The table lists the refractive index at 589 nm, band gap and formation energy of 9 crystals that contain tantalum, calculated with PBEsol in GPAW 26.7.0. The mean atomic mass is not a result of the calculations. It follows directly from the formula.

| crystal | structure | refractive index at 589 nm | band gap (eV) | mean atomic mass (u) | formation energy (eV/atom) |
|---|---|---|---|---|---|
| Ta2Ni5Pd5 | Pmmm | 3.606 | 0.00 | 99 | −0.2814 |
| TaRuPb2O6 | P4/mmm | 3.296 | 0.00 | 79 | −1.6546 |
| Zr2TiTaN2 | Amm2 | 3.213 | 0.00 | 73 | −1.2990 |
| TaAlPb2O6 | P4/mmm | 2.807 | 1.39 | 72 | −2.2461 |
| TaFePb2O6 | P4/mmm | 2.775 | 0.00 | 75 | −1.7846 |
| K2TaNbO6 | R3m | 2.486 | 2.08 | 45 | −2.6672 |
| Ta2ZnO6 | P4_2/mnm | 2.446 | 2.82 | 58 | −2.5598 |
| TaNbIn2O8 | P2 | 2.357 | 3.35 | 53 | −2.3639 |
| Ta3NbAl12 | Im-3m | 1.752 | 0.00 | 60 | −0.1786 |

For the refractive index at 589 nm, the extremes are Ta2Ni5Pd5 at 3.606 and Ta3NbAl12 at 1.752. In most cases, a crystal with a higher mean atomic mass also has a higher refractive index at 589 nm. Ta3NbAl12 goes against this tendency. Its mean atomic mass is higher than that of K2TaNbO6 (60 u against 45 u), yet its refractive index at 589 nm, 1.752, is lower than the 2.486 of K2TaNbO6. Grouping the crystals helps here: the 3 that contain niobium have a mean refractive index at 589 nm of 2.198, the rest a mean of 3.024.